## Point defects in crystals that contain antimony: change in volume per atom, distance to the site's neighbours and substitution energy

Table contents: change in volume per atom, distance to the site's neighbours and substitution energy of 11 point defects in crystals that contain antimony, from SevenNet-l3i5 calculations performed with SevenNet 0.13.0.

| crystal | crystal structure | defect | change in volume (%) | mean distance to neighbours (Å) | substitution energy (eV) |
|---|---|---|---|---|---|
| Al6Sb3AsP2 | Cm | Te-doped, cell of 48 atoms | 1.11 | 2.78 | 0.178 |
| AlGa2InSb4 | Pmm2 | Te-doped, cell of 32 atoms | 0.49 | 2.88 | -0.324 |
| AlGa3Sb4 | Pmm2 | Te-doped, cell of 32 atoms | 0.38 | 2.78 | -0.197 |
| AlGaSbAs | Pmm2 | Sn-doped, −3% biaxial strain in the (001) plane, cell of 32 atoms | 0.24 | 2.65 | 0.496 |
| Ga4Sb3As | P-43m | S-doped, cell of 32 atoms | -0.09 | 2.55 | 0.080 |
| Ga3Sb2As | P3m1 | Zn-doped, cell of 24 atoms | -0.24 | 2.62 | 0.014 |
| Al2SbAs | P-4m2 | S-doped, cell of 32 atoms | -0.75 | 2.49 | -0.062 |
| Sr2Ti2Sb2OF2 | I4/mmm | S-doped, cell of 36 atoms | -1.60 | 2.67 | -1.244 |
| InSb | zinc blende | Rh-doped, cell of 32 atoms | -2.40 | 2.58 | 0.847 |
| Ba2LaSbO6 | R-3 | Mg-doped, cell of 40 atoms | -2.88 | 2.25 | 3.953 |
| HgSb2O6 | P-31m | P-doped, cell of 27 atoms | -4.38 | 1.75 | -1.164 |

- The change in volume per atom of Te-doped Al6Sb3AsP2, 1.11 %, is the maximum of the set. The minimum, -4.38 %, belongs to P-doped HgSb2O6.
- Crystals with a larger distance to the site's neighbours tend to have a larger change in volume per atom.
- Compared with S-doped Ga4Sb3As, S-doped Sr2Ti2Sb2OF2 has a larger distance to the site's neighbours (2.67 Å against 2.55 Å), while its change in volume per atom is smaller (-1.60 % against -0.09 %).
- For S-doped Ga4Sb3As and Rh-doped InSb, distance to the site's neighbours agrees closely (2.55 Å against 2.58 Å), but change in volume per atom does not (-0.09 % against -2.40 %).